### Crystals that contain lithium: band gaps

Calculated with PBE0@PBE in GPAW, the band gaps of 9 crystals that contain lithium are collected in the table below. Before these calculations, all structures were relaxed with PBE. Mean atomic masses in the table follow directly from the formulas and are not results of the calculations.

```
crystal          structure  mean atomic mass (u)  band gap (eV)
LiAgS         half-Heusler                  49.0            2.3
NaLiTaNbS6              R3                  49.6            2.5
Li2ZnSiGeO6             P2                  25.1            6.1
LiGaO2              Pna2_1                  27.2            5.6
LiTa2HO6                R3                  46.6            5.9
CsLiTa2O6             Amm2                  59.8            5.2
Na3Li2Cl5             C2/m                  26.0            7.4
Li2TaSbO6               R3                  41.3            5.5
Li2Pd4BiAsO8          P4mm                  53.2            2.5
```

Where the mean atomic mass is higher, the band gap is usually smaller. The tendency does not hold for CsLiTa2O6 and LiAgS. Of the two, CsLiTa2O6 has the higher mean atomic mass (59.8 u against 49.0 u), while its band gap is larger: 5.2 eV against 2.3 eV. The band gap ranges from 2.3 eV for LiAgS to 7.4 eV for Na3Li2Cl5.